I calculated the elastic constant C13 and formation energy of 12 crystals that contain zinc with PET-OMAD-S. The program used was UPET 0.3.1. The results are collected in the table.

| crystal | structure | C13 (GPa) | formation energy (eV/atom) |
|---|---|---|---|
| Zn2SeS | R3m | 40.7 | −0.74 |
| ZnAl2Te4 | P-42m | 25.4 | −0.40 |
| Zn2AlCuS4 | I-42m | 67.8 | −0.83 |
| ZnCuAgSiS4 | I-4 | 68.9 | −0.53 |
| MgZn2CdS4 | R3m | 44.9 | −0.90 |
| Zn5Te2Se3 | R3m | 33.9 | −0.54 |
| Zn6TeSe5 | R3 | 33.6 | −0.61 |
| ZnAl4As4S | R3m | 36.4 | −0.50 |
| NaZn2 | P6/mmm | 24.1 | 0.09 |
| Zn4HgAs3 | P4/mmm | 28.7 | 0.01 |
| ZnSnTe2 | R-3m | 38.9 | −0.23 |
| Zn3SnTe4 | P4/mmm | 31.0 | −0.17 |

The elastic constant C13 and the formation energy seem to move in opposite directions. There may be exceptions to this. The trend does not hold for ZnCuAgSiS4 and Zn2SeS. ZnCuAgSiS4 has an elastic constant C13 of 68.9 GPa, while Zn2SeS has 40.7 GPa. However, ZnCuAgSiS4 has a formation energy of −0.53 eV/atom, which is higher than the −0.74 eV/atom of Zn2SeS. The tendency also fails for ZnSnTe2 and Zn6TeSe5. ZnSnTe2 has an elastic constant C13 of 38.9 GPa, while Zn6TeSe5 has 33.6 GPa. So ZnSnTe2 has the higher elastic constant C13. Its formation energy is higher, though, with −0.23 eV/atom against −0.61 eV/atom for Zn6TeSe5. The formation energy ranges from −0.90 eV/atom for MgZn2CdS4 to 0.09 eV/atom for NaZn2. I split the table into two groups. The 5 crystals that contain sulfur have a mean formation energy of −0.70 eV/atom. For the rest, the mean is −0.26 eV/atom.